Calculated longitudinal speed of sound and elastic constant C44 of crystals that contain bismuth

The table below lists the longitudinal speed of sound and elastic constant C44 of 11 crystals that contain bismuth, all calculated with PET-OMAD-S in UPET 0.3.1.

| crystal | structure | longitudinal speed of sound (km/s) | C44 (GPa) |
|---|---|---|---|
| Tl3BiSe3 | R3m | 2.00 | 9 |
| Bi4S3 | R-3m | 2.79 | 26 |
| VBi2PO8 | I-4 | 5.21 | 41 |
| InBiS3 | R3c | 3.79 | 18 |
| Ga4CdBi4S | R3m | 3.05 | 14 |
| ScAlBi2 | R-3m | 3.31 | 38 |
| Bi2SO2 | P-3m1 | 4.21 | 57 |
| CaMg2BiN | P4/mmm | 5.11 | 53 |
| CaZrBi2 | R-3m | 3.34 | 43 |
| CdBi2S4 | I-42d | 3.54 | 18 |
| LiBiSe2 | R-3m | 3.19 | 22 |

The highest elastic constant C44 in the table belongs to Bi2SO2 (57 GPa), the lowest to Tl3BiSe3 (9 GPa). The elastic constant C44 and the longitudinal speed of sound go roughly hand in hand: a higher elastic constant C44 usually comes with a higher longitudinal speed of sound. The trend does not hold for ScAlBi2 and InBiS3. With 38 GPa, ScAlBi2 has the higher elastic constant C44 (against 18 GPa for InBiS3), but its longitudinal speed of sound is lower: 3.31 km/s against 3.79 km/s.